### Calculated formation energy and mean nearest-neighbour distance of crystals of space group Pm

Calculations with r2SCAN in VASP 6.6.1 provided the formation energy and mean nearest-neighbour distance of 6 crystals of space group Pm, which are summarized in the table below. The mean atomic mass requires no calculation of the crystal. It is obtained from the formula alone.

| crystal | formation energy (eV/atom) | mean nearest-neighbour distance (Å) | mean atomic mass (u) |
|---|---|---|---|
| Zn3HgTe2Se2 | -0.561 | 2.5385 | 101.23 |
| Nb3Co3Si2GeSn | -0.233 | 2.3818 | 70.30 |
| ZnIn2SnN4 | -0.084 | 2.0725 | 58.72 |
| NiPd2PtSi4 | -0.534 | 2.3732 | 72.37 |
| Zr2HfNiSi4 | -0.617 | 2.4818 | 66.50 |
| Sc3Ga2In2AsN8 | -0.733 | 2.0319 | 43.18 |

The mean nearest-neighbour distance and the mean atomic mass tend to rise together: a larger mean nearest-neighbour distance usually comes with a higher mean atomic mass. Not every pair follows the rule. For Zr2HfNiSi4 the mean nearest-neighbour distance is 2.4818 Å and for NiPd2PtSi4 it is 2.3732 Å, yet the mean atomic mass of Zr2HfNiSi4 (66.50 u) is lower than that of NiPd2PtSi4 (72.37 u). Of all entries, Sc3Ga2In2AsN8 shows the smallest mean nearest-neighbour distance, 2.0319 Å, and Zn3HgTe2Se2 the largest, 2.5385 Å.